## Crystals that contain titanium, with calculated c-axis Drude plasma energy, Fermi velocity and c-axis product of resistivity and mean free path

The c-axis Drude plasma energy, Fermi velocity and c-axis product of resistivity and mean free path listed here for 12 crystals that contain titanium are calculated values. We obtained them with r2SCAN in VASP. The column with the mean atomic mass was not calculated. It is simply worked out from the chemical formula.

```
crystal  structure  c-axis Drude plasma energy (eV)  mean Fermi velocity (×10⁵ m/s)  c-axis product of resistivity and mean free path (×10⁻¹⁶ Ω m²)  mean atomic mass (u)
TiAl3       P4/mmm                              5.4                           4.252                                                           9.124                    32
TiAl2       I4/mmm                              4.3                           4.823                                                          15.338                    34
TiNbC          R3m                              4.9                           3.472                                                           8.250                    51
TiMoC         P3m1                              1.8                           2.039                                                          30.567                    52
TiGa2       I4/mmm                              4.1                           4.850                                                          15.539                    62
HfTiCN        P3m1                              5.4                           4.541                                                           7.713                    63
TiWC2        P-4m2                              3.9                           5.187                                                          17.273                    64
Ti2CuRu       P4mm                              4.4                           2.763                                                           8.737                    65
HfTiPC        P3m1                              3.2                           3.064                                                          19.435                    67
HfTiAsC       P3m1                              2.2                           2.838                                                          34.521                    78
Ti2AlPt       P3m1                              1.7                           2.706                                                          58.785                    79
TiCuPtW       P4mm                              2.7                           2.232                                                          17.385                   123
```

As a rule, the c-axis Drude plasma energy is lower where the c-axis product of resistivity and mean free path is larger. This is a tendency, not a strict law. Compare TiAl3 with TiNbC. Although TiAl3 has the larger c-axis product of resistivity and mean free path (9.124 ×10⁻¹⁶ Ω m², against 8.250 ×10⁻¹⁶ Ω m²), its c-axis Drude plasma energy of 5.4 eV is higher than the 4.9 eV of TiNbC. The largest c-axis product of resistivity and mean free path here is that of Ti2AlPt, 58.785 ×10⁻¹⁶ Ω m², and the smallest is that of HfTiCN, 7.713 ×10⁻¹⁶ Ω m².